### Point defects in crystals that contain copper: change in volume per atom, distance to the site's neighbours and density of states near the Fermi level

The following table gives change in volume per atom, distance to the site's neighbours and density of states near the Fermi level for 10 point defects in crystals that contain copper. These are calculated values, obtained with the unnamed code at the r2SCAN level.

```
crystal   crystal structure                      defect  change in volume (%)  mean distance to neighbours (Å)  DOS within 0.4 eV of the Fermi level (states/eV per atom)
Th8Cd3Cu               P422  Au-doped, cell of 24 atoms                -0.947                           2.8475                                                      1.151
Zr5CuPb3           P6_3/mcm  Au-doped, cell of 36 atoms                 0.831                           2.8344                                                      0.722
Al2Cu                I4/mcm                       25% V                 3.265                           2.5713                                                      0.491
CuPd2Sn                Pmmm                    6.25% Au                 0.689                           2.8467                                                      0.449
CuRh2Si             Heusler  Ni-doped, cell of 32 atoms                -0.042                           2.5072                                                      0.447
BaCu2As2             I4/mmm  Al-doped, cell of 25 atoms                 2.002                           2.4888                                                      0.441
Al2CuAg               P-6m2                    11.1% In                 2.025                           2.9045                                                      0.302
Cu2Sb                P4/nmm                    12.5% Pb                 0.679                           2.8282                                                      0.286
SrCu4As2               R-3m                     12.5% S                -0.618                           2.4189                                                      0.211
AlCuPt2              P4/mmm  Ag-doped, cell of 32 atoms                 1.340                           2.7584                                                      0.208
```

The largest change in volume per atom belongs to Al2Cu with 25% V (3.265 %) and the smallest to Au-doped Th8Cd3Cu (-0.947 %). In this table there is no clear relationship between density of states near the Fermi level and change in volume per atom. Ni-doped CuRh2Si and Al-doped BaCu2As2 have nearly the same density of states near the Fermi level (0.447 states/eV per atom and 0.441 states/eV per atom) but clearly different changes in volume per atom (-0.042 % and 2.002 %).